## Lattice parameter a and density of crystals of space group P-4m2 that contain carbon

This memo covers 9 crystals of space group P-4m2 that contain carbon. Their lattice parameter a and density come from LDA calculations run in Quantum ESPRESSO and are given in the table that follows.

```
crystal   a (Å)  density (g/cm³)
TaSiC2   3.1982              8.1
Si2GeC   3.3929              4.0
NbSiC2   3.1700              5.0
Si3C     3.3877              2.8
WSiC2    3.1084              8.6
TiSiC2   3.1462              3.7
GeSiC2   3.1336              4.8
MoSiC2   3.0948              5.4
Ge2SnC   3.5477              6.1
```

The largest lattice parameter a in the table belongs to Ge2SnC, and the smallest lattice parameter a belongs to MoSiC2. The lattice parameter a and the density of these crystals do not follow each other in any clear way. Although the lattice parameter a of WSiC2 (3.1084 Å) almost matches that of MoSiC2 (3.0948 Å), the density does not: 8.6 g/cm³ against 5.4 g/cm³.